**Outward shift of the neighbours, maximum shift of a host atom and defect formation energy of point defects in crystals that contain aluminium**

This table holds calculated values of the outward shift of the neighbours, maximum shift of a host atom and defect formation energy for 6 point defects in crystals that contain aluminium. All calculations used r2SCAN and were run in GPAW.

| crystal | crystal structure | defect | mean outward shift of neighbours (Å) | max. shift of a host atom (Å) | defect formation energy (eV) |
|---|---|---|---|---|---|
| AlAs | zinc blende | As-on-Al antisite, cell of 54 atoms | 0.132 | 0.132 | 3.95 |
| Al2GaAs3 | P3m1 | As-on-Ga antisite, cell of 24 atoms | 0.130 | 0.182 | 2.35 |
| Al5Co2 | P6_3/mmc | Al-on-Co antisite (6-fold site), cell of 28 atoms | 0.109 | 0.113 | 4.24 |
| AlP | wurtzite | P-on-Al antisite, cell of 36 atoms | 0.033 | 0.057 | 1.91 |
| AlGaCu | half-Heusler | Ga vacancy, cell of 23 atoms | 0.020 | 0.020 | 1.88 |
| InAlN2 | P3m1 | Al-on-In antisite, cell of 36 atoms | -0.198 | 0.225 | -3.33 |

At the top of the range in defect formation energy sits the Al-on-Co antisite in Al5Co2 with 4.24 eV, and at the bottom the Al-on-In antisite in InAlN2 with -3.33 eV. In most cases, the crystal with the higher defect formation energy also has the larger outward shift of the neighbours. Against the tendency, the outward shift of the neighbours of the Al-on-Co antisite in Al5Co2 is smaller than that of the As-on-Al antisite in AlAs (0.109 Å against 0.132 Å), even though the Al-on-Co antisite in Al5Co2 has the higher defect formation energy (4.24 eV against 3.95 eV).

Only neutral defects are considered, and any atom added or removed is exchanged with its pure element.